Listed below are the density of states near the Fermi level and work function of 11 films with (010) faces, as calculated with r2SCAN+SOC in the unnamed plane-wave code. The calculations were carried out on structures that had already been relaxed with r2SCAN.

```
crystal         crystal structure    film  DOS within 0.2 eV of the Fermi level (states/eV per atom)  work function (eV)
CaGaPt(010)                  Pnma   8.8 Å                                                       0.53                3.56
VW3(010)                     Cmmm   6.7 Å                                                       0.93                4.95
W2MoSi5Ge(010)                 Cm   9.1 Å                                                       0.46                4.29
Ti2SiGe(010)                 C2/m   7.3 Å                                                       0.68                4.01
TiNb2N3(010)                 Cmcm   7.6 Å                                                       0.44                3.82
TiTaSi4(010)                 Amm2   7.1 Å                                                       0.41                4.76
ThReB4(010)                  Cmmm   4.8 Å                                                       0.68                3.29
TiAl5Ru6(010)                Cmmm  12.7 Å                                                       0.82                4.73
Cu2GeTe3(010)                Imm2   6.3 Å                                                       0.25                4.77
ZrHfTiN3(010)                Imm2   6.7 Å                                                       0.37                2.30
ThWB4(010)                   Cmmm   4.8 Å                                                       0.81                3.26
```

Within this set, the density of states near the Fermi level cannot be inferred from the work function, as no clear trend connects the two.